# Calculated electronic permittivities of crystals of space group I-4

We calculated the electronic permittivities of 10 crystals of space group I-4 with PBEsol in the unnamed code. The results are collected in the table below. The column with the mean atomic mass was not calculated. It is obtained from the formula of each crystal.

| crystal | electronic relative permittivity | mean atomic mass (u) |
|---|---|---|
| GeSnS4 | 6.1 | 53.26 |
| YV2InO8 | 5.5 | 36.13 |
| ZrHf2TiO8 | 5.6 | 52.01 |
| InPS4 | 6.0 | 45.67 |
| MgAlGaSe4 | 6.2 | 62.41 |
| GaPO4 | 2.5 | 27.45 |
| Na2AlGaS4 | 4.5 | 33.87 |
| BPO4 | 2.6 | 17.63 |
| ScAlCuAgS4 | 7.3 | 46.45 |
| AlPO4 | 2.2 | 20.33 |

As a rule of thumb for this table, the higher the electronic permittivity, the higher the mean atomic mass. Not every pair of crystals follows it. ScAlCuAgS4 and GeSnS4 do not follow this tendency. ScAlCuAgS4 has the higher electronic permittivity (7.3 against 6.1), but its mean atomic mass is lower (46.45 u against 53.26 u). The series BPO4 2.6, AlPO4 2.2, GaPO4 2.5 differs in one element only, which moves down a group of the periodic table. Along the series the electronic permittivity goes up at some steps and down at others. If we take the 4 crystals that contain phosphorus, their average electronic permittivity is 3.3. The remaining crystals average 5.9. Of all crystals in the table, ScAlCuAgS4 has the highest electronic permittivity and AlPO4 the lowest.